## Crystals that contain barium: volume per atom and density

Here are 12 crystals that contain barium. We calculated their volume per atom and density with PET-MAD-S 1.6+D3(BJ), using UPET. Everything is calculated except the mean atomic mass. That one you read off the formula.

| crystal | mean atomic mass (u) | volume per atom (Å³) | density (g/cm³) |
|---|---|---|---|
| BaTiO3 (Amm2) | 47 | 12.83 | 6.038 |
| BaSrTi2O6 (P4mm) | 42 | 12.27 | 5.639 |
| BaSrTi2O6 (I4mm) | 42 | 12.29 | 5.629 |
| Ba2ZnSb2 (Ibam) | 117 | 35.03 | 5.533 |
| BaCaTi2O6 (P4/mmm) | 37 | 11.94 | 5.132 |
| BaSe (rock salt) | 108 | 35.96 | 4.994 |
| Ba3B2N4 (P2_12_12_1) | 54 | 19.05 | 4.742 |
| BaSrF4 (P4/nmm) | 50 | 17.78 | 4.684 |
| BaSr3H6Se12N2 (P-6) | 58 | 21.90 | 4.365 |
| Ba2SnPbCl8 (P4mm) | 74 | 28.20 | 4.339 |
| BaSr7Zn4S12 (Pm) | 58 | 23.57 | 4.101 |
| BaTiS4 (C2/c) | 52 | 27.34 | 3.172 |

Which crystal has the largest volume per atom? That's BaSe, at 35.96 Å³. The smallest belongs to BaCaTi2O6, at 11.94 Å³. Put the volume per atom next to the mean atomic mass. Mostly, when one goes up, so does the other. But look at BaTiS4 and BaSr3H6Se12N2. BaTiS4 has the larger volume per atom, 27.34 Å³ against 21.90 Å³. Yet its mean atomic mass is lower: 52 u against 58 u. Split the table. The 4 crystals that contain oxygen have a mean volume per atom of 12.33 Å³. The others have 26.10 Å³.